Here are 10 tellurium-doped crystals, with their distance to the site's neighbours and change in volume per atom as calculated with PBE using VASP.

| crystal | crystal structure | defect | mean distance to neighbours (Å) | change in volume (%) |
|---|---|---|---|---|
| Hf2Si2SeS | P4mm | Te-doped, cell of 24 atoms | 2.9429 | 18.256 |
| NaAgCl2 | P2/m | Te-doped, cell of 24 atoms | 2.9090 | 5.142 |
| GaAlAs2 | R3m | Te-doped, cell of 28 atoms | 2.7243 | 2.796 |
| CuCl | zinc blende | Te-doped, cell of 32 atoms | 2.4623 | 2.530 |
| In4PN3 | P-43m | Te-doped, cell of 32 atoms | 2.7220 | 2.463 |
| CsMn2P2 | I4/mmm | Te-doped, cell of 25 atoms | 2.5529 | 2.453 |
| Zn2Cd2HgS5 | R3m | Te-doped, cell of 30 atoms | 2.7091 | 2.384 |
| Cu3Se2 | P-42_1m | Te-doped, cell of 30 atoms | 2.6118 | 1.442 |
| Ga3SbAsP | P3m1 | Te-doped, cell of 24 atoms | 2.7310 | 1.358 |
| LiI | NiAs type | Te-doped, cell of 48 atoms | 2.9554 | -0.197 |

Looking at distance to the site's neighbours alone, Te-doped LiI leads with 2.9554 Å, and Te-doped CuCl trails with 2.4623 Å. In this table, distance to the site's neighbours and change in volume per atom show no clear relation to each other.